# Exercise: change in volume per atom and distance to the site's neighbours for point defects in crystals that contain boron

Below are 18 point defects in crystals that contain boron. For each one the change in volume per atom and distance to the site's neighbours were calculated with PET-OMat-S, using UPET.

| crystal | crystal structure | defect | change in volume (%) | mean distance to neighbours (Å) |
|---|---|---|---|---|
| YFe3B4O12 | R32 | 8.33% N | 0.5 | 1.4232 |
| CoNiB2 | Amm2 | 12.5% C | 0.1 | 1.6492 |
| CrWB8 | C2/m | 6.25% C | −0.9 | 1.7525 |
| B13C2 | R-3m | 7.69% N | −2.4 | 1.7818 |
| B2PN | R3m | Ge-doped, cell of 28 atoms | 1.0 | 1.9723 |
| MnB2 | P6/mmm | Al-doped, cell of 24 atoms | 5.6 | 1.9810 |
| B3PN2 | P3m1 | Ge-doped, cell of 24 atoms | 0.5 | 1.9972 |
| AlB3N4 | P-4m2 | 16.7% Hg | 17.3 | 2.0626 |
| ThOs2B2 | Fddd | 12.5% Ir | 0.0 | 2.1591 |
| CoMo3B3 | Cmcm | Pd-doped, cell of 42 atoms | 1.3 | 2.1640 |
| TiNbB4 | P6/mmm | Cl-doped, cell of 24 atoms | 7.6 | 2.2147 |
| InBP2 | R3m | Si-doped, cell of 28 atoms | −2.5 | 2.2740 |
| Al4B4Sb5As3 | P3m1 | Ge-doped, cell of 48 atoms | −0.1 | 2.2839 |
| AlIn2BN4 | I-4 | Cd-doped, cell of 40 atoms | 0.1 | 2.2957 |
| CuBS2 | I-42d | 25% Zn | 1.5 | 2.3307 |
| Al2B3Sb5 | Imm2 | 20% Te | 1.7 | 2.3751 |
| Al4BAs5 | R3m | Zn-doped, cell of 30 atoms | −0.2 | 2.4411 |
| W2B | I4/mcm | Ti-doped, −2% biaxial strain in the (001) plane, cell of 24 atoms | −0.1 | 2.7519 |

Sort the crystals by distance to the site's neighbours. The change in volume per atom then rises and falls without a clear trend.